Table of elastic constant C33, elastic constant C44, density and Debye temperature for crystals of space group R3

r2SCAN calculations in the unnamed code gave the elastic constant C33, elastic constant C44, density and Debye temperature listed here for 7 crystals of space group R3.

```
crystal     C33 (GPa)  C44 (GPa)  density (g/cm³)  elastic Debye temperature (K)
ScAl3O6        380.81        123              4.0                            892
ScAl2GaO6      368.74        102              4.6                            771
Si13C          232.30         70              2.4                            701
Sc2AlGaO6      267.77         91              4.6                            694
ScAlGaInO6     309.45         91              5.5                            633
Sc3InO6        257.07         84              4.8                            602
LuSc2AlO6      277.97         93              5.7                            589
```

The highest density was found for LuSc2AlO6, at 5.7 g/cm³. The lowest density was that of Si13C, at 2.4 g/cm³. In most pairs of crystals, the one with the higher density had the lower Debye temperature. ScAl3O6 and Si13C did not fit the tendency. ScAl3O6 had the higher density, 4.0 g/cm³ against 2.4 g/cm³, and still the higher Debye temperature, 892 K against 701 K.

Whether every crystal listed here can actually be made was not established by these calculations. Some are known only as calculated structures.